**Calculated formation energy and density of states near the Fermi level for crystals that contain nitrogen**

For 17 crystals that contain nitrogen we now have formation energy and density of states near the Fermi level, calculated at the r2SCAN+rVV10 level in the unnamed plane-wave code. They are all in the table.

```
crystal            formation energy (eV/atom)  DOS within 0.2 eV of the Fermi level (states/eV per atom)
ZnSnN2 (P-6m2)                          0.679                                                      0.232
ZnSiN2 (P-6m2)                          0.291                                                      0.260
W2N (P-31m)                            −0.094                                                      0.520
RuMo3CN3 (P3m1)                        −0.201                                                      0.617
Cr3RuCN3 (P3m1)                        −0.213                                                      0.704
Cr2N (P-31m)                           −0.308                                                      0.978
Al2IN (P-6m2)                          −0.326                                                      0.155
V2InN (P6_3/mmc)                       −0.745                                                      0.731
HfCuN2 (I4_1/amd)                      −0.902                                                      0.316
V2AlN (P6_3/mmc)                       −0.923                                                      0.623
Al3GaSbN3 (P3m1)                       −1.052                                                      0.130
ZrNb2CN2 (Imm2)                        −1.302                                                      0.312
Ti2AlN (P6_3/mmc)                      −1.337                                                      0.441
Hf2Nb2CN3 (P4mm)                       −1.478                                                      0.324
Ti2VCN2 (P3m1)                         −1.514                                                      0.438
Hf3TiN4 (Pmmm)                         −1.970                                                      0.339
ZrHfTiN3 (Imm2)                        −1.978                                                      0.376
```

Cr2N comes out with the highest density of states near the Fermi level, 0.978 states/eV per atom. The lowest density of states near the Fermi level belongs to Al3GaSbN3, at 0.130 states/eV per atom. We see no clear connection between density of states near the Fermi level and formation energy for these crystals.